# Crystals of space group R3m that contain carbon: density and volume per atom

We calculated the density and volume per atom for 10 crystals of space group R3m that contain carbon, using PET-MAD-S 1.6 in UPET, and collected the results in the table that follows. We didn't calculate the mean atomic mass. You can read it off the chemical formula.

```
crystal,mean atomic mass (u),density (g/cm³),volume per atom (Å³)
SiPb2C,113.62,7.715,24.5
GeSnPbC,102.64,7.522,22.7
Ge9C,66.57,5.351,20.7
Ge3C,57.48,5.603,17.0
SiSnC2,42.70,5.381,13.2
GeC,42.32,5.896,11.9
NbVBC,41.67,6.507,10.6
TiVCN,31.21,5.572,9.3
Ti7C3N4,30.51,5.149,9.8
NaCNO,16.25,1.937,13.9
```

If you run down the column, SiPb2C has the highest density at 7.715 g/cm³, and NaCNO has the lowest at 1.937 g/cm³. The mean atomic mass and the density go the same way on the whole, in that the higher the one, the higher the other, as a rule rather than without fail. An exception is Ge9C: its mean atomic mass is higher than that of NbVBC (66.57 u against 41.67 u), yet its density is lower (5.351 g/cm³ against 6.507 g/cm³). The volume per atom explains it: 20.7 Å³ for Ge9C against 10.6 Å³ for NbVBC. That outweighs the heavier atoms of Ge9C, so Ge9C ends up less dense.